**Calculated density of states near the Fermi level, surface energy and work function of films that contain cobalt**

The table below lists the density of states near the Fermi level, surface energy and work function of 10 films that contain cobalt. All values were calculated with PBE in SIESTA.

```
crystal	crystal structure	film	DOS within 0.2 eV of the Fermi level (states/eV per atom)	surface energy (J/m²)	work function (eV)
CoPdO2(11-20)	R-3m	7.2 Å	0.64	1.5	4.47
MnCoSb(110)	half-Heusler	6.2 Å	0.92	1.5	4.12
CoNiTe4(10-10)	P-3m1	10.0 Å	0.73	0.7	4.61
CoSi2(111)	fluorite	15.5 Å	0.47	1.5	5.00
ZrHfCo4Si4(010)	C2/m	7.5 Å	1.00	2.7	4.30
FeCoNi(11-20)	P3m1	10.0 Å	0.92	2.5	4.50
Ta2Co(101)	I4/mcm	3.9 Å	1.30	3.0	3.76
FeCoPd2(110)	Pmmm	8.7 Å	0.97	1.7	4.71
Fe2CoNi(110)	P4/mmm	8.1 Å	0.74	2.3	4.41
CoRh(11-20)	R-3m	4.0 Å	1.71	2.4	4.02
```

The largest work function in this set belongs to CoSi2(111) (5.00 eV) and the smallest to Ta2Co(101) (3.76 eV). Crystals with a higher density of states near the Fermi level tend to have a smaller work function. The tendency does not hold for FeCoPd2(110) compared with CoPdO2(11-20). With 0.97 states/eV per atom its density of states near the Fermi level is higher than the 0.64 states/eV per atom of CoPdO2(11-20), while its work function of 4.71 eV is larger than 4.47 eV.